The formation energy, density and volume per atom of crystals that contain phosphorus

Calculations with PET-MAD-S 1.6 in UPET 0.3.1 yield the formation energy, density and volume per atom for 10 crystals that contain phosphorus. These values make up the table. No calculation enters the mean atomic mass. It is derived from the formula of each crystal.

```
crystal            formation energy (eV/atom)  density (g/cm³)  mean atomic mass (u)  volume per atom (Å³)
OsP2 (Pnnm)                             −0.62              9.5                    84                 14.71
Nb2AsP (Cc)                             −0.95              7.2                    73                 16.75
AlGa4P4N (Cm)                           −0.52              4.1                    44                 18.15
Al2Ga3In2BP8 (Pm)                       −0.41              3.8                    47                 20.35
In4AsPN2 (P-42m)                        −0.08              5.9                    74                 20.74
Al2InP3 (R3)                            −0.59              3.3                    44                 22.16
Na3P (P6_3/mmc)                         −0.47              1.8                    25                 23.07
Ga3In2As4P (R3m)                        −0.40              5.2                    77                 24.54
InPS4 (I-4)                             −0.53              3.0                    46                 25.18
K4CdP2 (R-3m)                           −0.49              2.2                    47                 36.00
```

Among these crystals, K4CdP2 reaches the largest volume per atom. The crystal with the smallest volume per atom is OsP2. As a rule, a higher density goes with a smaller volume per atom, though the rule need not hold for every pair.

The tendency does not hold for In4AsPN2 and AlGa4P4N. Although the density is higher for In4AsPN2, at 5.9 g/cm³ compared with 4.1 g/cm³, its volume per atom of 20.74 Å³ is larger than the 18.15 Å³ of AlGa4P4N. A larger volume per atom would by itself make In4AsPN2 less dense than AlGa4P4N. The atoms of In4AsPN2 are, however, heavier on average. The mean atomic mass is 74 u for In4AsPN2 and 44 u for AlGa4P4N. This is why In4AsPN2 is the denser crystal.